We calculate the lattice parameter a and density of 7 crystals of space group Cmcm that contain hydrogen with PBE, using Quantum ESPRESSO 7.5, and collect the results in the table below. The column for the mean atomic mass follows from each formula and needs no calculation.

| crystal | mean atomic mass (u) | a (Å) | density (g/cm³) |
|---|---|---|---|
| ZrPbH3 | 60.29 | 3.7926 | 7.7 |
| ZrSbH3 | 43.20 | 3.8845 | 5.9 |
| ZrSnH3 | 42.59 | 3.7583 | 5.9 |
| RbHO | 34.16 | 4.2170 | 3.0 |
| ZrGeH3 | 33.38 | 3.6053 | 5.3 |
| ZrSiH3 | 24.47 | 3.5480 | 4.2 |
| NaHO | 13.33 | 3.4454 | 1.9 |

Crystals with a higher mean atomic mass mostly have a larger lattice parameter a as well. A case that does not fit is the comparison of ZrPbH3 (mean atomic mass 60.29 u, lattice parameter a 3.7926 Å) with RbHO (mean atomic mass 34.16 u, lattice parameter a 4.2170 Å), where the higher mean atomic mass is accompanied by a smaller lattice parameter a. RbHO gives the largest lattice parameter a, 4.2170 Å. At the other end, NaHO gives 3.4454 Å. Going down the group in the series ZrSiH3 3.5480 Å, ZrGeH3 3.6053 Å, ZrSnH3 3.7583 Å, ZrPbH3 3.7926 Å, we see the lattice parameter a increase step by step.